## Crystals of space group Cmc2_1: calculated formation energy, mean nearest-neighbour distance and minimum optical phonon frequency

The table below lists the formation energy, mean nearest-neighbour distance and minimum optical phonon frequency of 14 crystals of space group Cmc2_1, as calculated with MACE-MPA-0 in MACE 0.3.16.

```
crystal    formation energy (eV/atom)  mean nearest-neighbour distance (Å)  min. optical phonon at Γ (cm⁻¹)
Sc2SiO5                         -3.27                               1.8645                              112
Mg3Ge2O7                        -2.30                               1.9378                               74
Al2InN3                         -0.92                               1.9490                              122
Sc2NbO5                         -3.28                               2.0273                               96
Sc2ZrO5                         -3.64                               2.0611                              109
TaTlO4                          -2.07                               2.0644                               63
RuMo2N3                         -0.09                               2.1234                               59
ZrTi3Si4                        -0.78                               2.4801                              120
ZrTa3Si4                        -0.55                               2.5076                               56
Zn2CdTe3                        -0.49                               2.7187                               37
Ca2YInSe5                       -1.52                               2.7746                               34
LaTaTe4                         -0.70                               2.8263                               14
BaCa2P2                         -1.09                               2.9438                               54
Ba2PbAs2                        -0.83                               3.0553                               37
```

Looking at the mean nearest-neighbour distance column, Ba2PbAs2 stands at the top with 3.0553 Å, whereas Sc2SiO5, at 1.8645 Å, has the smallest mean nearest-neighbour distance of the table. Comparing the columns shows that a lower minimum optical phonon frequency mostly accompanies a larger mean nearest-neighbour distance, even if the pattern has exceptions. Not every pair fits the tendency. The mean nearest-neighbour distance of ZrTi3Si4 (2.4801 Å) is larger than that of Mg3Ge2O7 (1.9378 Å), but the minimum optical phonon frequency of ZrTi3Si4, 120 cm⁻¹, is higher than the 74 cm⁻¹ found for Mg3Ge2O7. Likewise, Al2InN3 has a larger mean nearest-neighbour distance than Sc2SiO5 (1.9490 Å against 1.8645 Å), and still the minimum optical phonon frequency of Al2InN3 is higher, with 122 cm⁻¹ compared with 112 cm⁻¹. With mean nearest-neighbour distance values of 2.4801 Å and 2.5076 Å, ZrTi3Si4 and ZrTa3Si4 are close in this respect, but their minimum optical phonon frequency values of 120 cm⁻¹ and 56 cm⁻¹ set them clearly apart.